Data set of density and volume per atom for crystals of two elements

This data set lists the density and volume per atom of 9 crystals of two elements, all calculated with r2SCAN in VASP.

| crystal | structure | density (g/cm³) | volume per atom (Å³) |
|---|---|---|---|
| Ge11Sn | Cm | 5.3 | 23.82 |
| TaIr5 | C2/m | 21.4 | 14.77 |
| CaF2 | Pnnm | 2.7 | 15.96 |
| Si7Sn3 | R3m | 3.8 | 24.23 |
| TiMo | R-3m | 7.4 | 16.20 |
| KBi2 | cubic Laves | 7.0 | 36.20 |
| NiSb | zinc blende | 6.6 | 22.57 |
| ZrAl2 | P6_3/mmc | 4.6 | 17.55 |
| Ca2Cu | Pnma | 2.8 | 28.91 |

The volume per atom does not follow the density in any clear way here. The density of a crystal follows from two numbers: the mean atomic mass and the volume per atom. Dividing the first by the second and multiplying by 1.6605 converts u per Å³ into g/cm³. The density ranges from 2.7 g/cm³ for CaF2 to 21.4 g/cm³ for TaIr5.